## Summary of computed shear modulus, elastic constant C44 and maximum zone-centre phonon frequency without LO shift for crystals that contain tin

Listed below are the shear modulus, elastic constant C44 and maximum zone-centre phonon frequency without LO shift of 8 crystals that contain tin, each computed at the PET-MAD-S 1.6 level with UPET 0.3.1.

| crystal | shear modulus (GPa) | C44 (GPa) | max. phonon at Γ, no LO shift (cm⁻¹) |
|---|---|---|---|
| Si5Ge2SnC4 (P3m1) | 78.57 | 69 | 873 |
| LiAg2Sn (Heusler) | 22.37 | 46 | 266 |
| AgAuPd2Sn (P3m1) | 18.47 | 16 | 193 |
| GeSn5C4 (R3m) | 53.99 | 44 | 627 |
| Ni3Sn2P2 (R-3m) | 35.53 | 53 | 404 |
| Cu3AuSn4 (P-3m1) | 28.42 | 36 | 224 |
| Si3GeSn2 (I-4m2) | 35.22 | 47 | 369 |
| GeSn6C5 (R3) | 65.29 | 53 | 597 |

With 873 cm⁻¹, Si5Ge2SnC4 showed the highest maximum zone-centre phonon frequency without LO shift of all entries. At the other end, the maximum zone-centre phonon frequency without LO shift of AgAuPd2Sn was 193 cm⁻¹. The maximum zone-centre phonon frequency without LO shift tended to be higher where the shear modulus was higher, with some exceptions. For Cu3AuSn4 and LiAg2Sn, the relation was reversed: Cu3AuSn4 had the higher shear modulus (28.42 GPa, compared with 22.37 GPa), yet its maximum zone-centre phonon frequency without LO shift (224 cm⁻¹) was lower than that of LiAg2Sn (266 cm⁻¹). A mean maximum zone-centre phonon frequency without LO shift of 699 cm⁻¹ was found for the 3 crystals that contain carbon, against 291 cm⁻¹ for the others.